**Films that contain sulfur: electron affinity and minimum direct gap**

Calculations with HSE06@PBE, run in GPAW, supplied the electron affinity and minimum direct gap of the 11 films that contain sulfur collected in the table below. The structures themselves were not optimized in this step but had already been relaxed with r2SCAN.

```
crystal             crystal structure    film  electron affinity (eV)  minimum direct gap (eV)
KCSN(010)                        Pbcm   6.6 Å                     1.4                      5.5
Li2S(110)                antifluorite  16.1 Å                     1.6                      4.5
Li3AlGa2Se3S3(010)                 Cm  11.0 Å                     3.3                      3.3
ZnGa2S4(101)                    I-42m   9.3 Å                     3.9                      3.2
MgBeHgS3(11-20)                  P3m1   5.8 Å                     3.4                      3.1
K4HfCS6(010)                     Imm2   5.7 Å                     1.8                      3.0
ZrSO(100)                      P4/nmm   7.2 Å                     3.4                      3.0
Cd3Se2S(100)                     Imm2   6.5 Å                     3.9                      2.4
Pb4TeSe2S(001)                   C2/m  14.2 Å                     4.0                      1.7
Tl3AsSe2S(010)                     Cm  14.4 Å                     3.4                      1.6
PtS(101)                     P4_2/mmc  12.1 Å                     4.8                      1.6
```

In most cases, the crystals with the larger minimum direct gap turn out to be the ones with the smaller electron affinity. The comparison between ZnGa2S4(101) and K4HfCS6(010) breaks the pattern. The minimum direct gap is 3.2 eV for ZnGa2S4(101) and 3.0 eV for K4HfCS6(010), but the electron affinity of ZnGa2S4(101), 3.9 eV, is larger than the 1.8 eV found for K4HfCS6(010). The 4 crystals in the table that contain selenium have a mean minimum direct gap of 2.2 eV, compared with 3.4 eV for the rest.